### Volume per atom, lattice parameter b, density and lattice parameter c across a set of crystals of space group Pnma that contain palladium

Using UPET 0.3.1 at the PET-OMat-S level, we computed the volume per atom, lattice parameter b, density and lattice parameter c of 9 crystals of space group Pnma that contain palladium. The table collects these results.

```
crystal  volume per atom (Å³)  b (Å)  density (g/cm³)  c (Å)
CoPdAs                   13.8  3.698             9.65  6.891
ZnPd2                    14.8  4.191            10.39  7.855
GaPd2                    15.0  4.102            10.40  7.879
PdSi                     15.1  3.463             7.42  6.166
MnPd2                    15.1  4.126             9.80  8.074
PdGe                     16.6  3.578             8.94  6.353
InPd2                    17.0  4.260            10.65  8.387
PdSn                     19.9  3.904             9.39  6.408
ThPd                     24.6  4.605            11.40  5.867
```

No crystal in the table exceeds ThPd in lattice parameter b (4.605 Å), and none falls below PdSi (3.463 Å). Compare the density with the lattice parameter b: where one is higher, the other is usually larger too. A counterexample is found in CoPdAs and PdSn: 9.65 g/cm³ against 9.39 g/cm³ in density, so CoPdAs has the higher density, but 3.698 Å against 3.904 Å in lattice parameter b, so its lattice parameter b is smaller. A clean trend appears in PdSi 3.463 Å, PdGe 3.578 Å, PdSn 3.904 Å: with each step down the group, the lattice parameter b rises.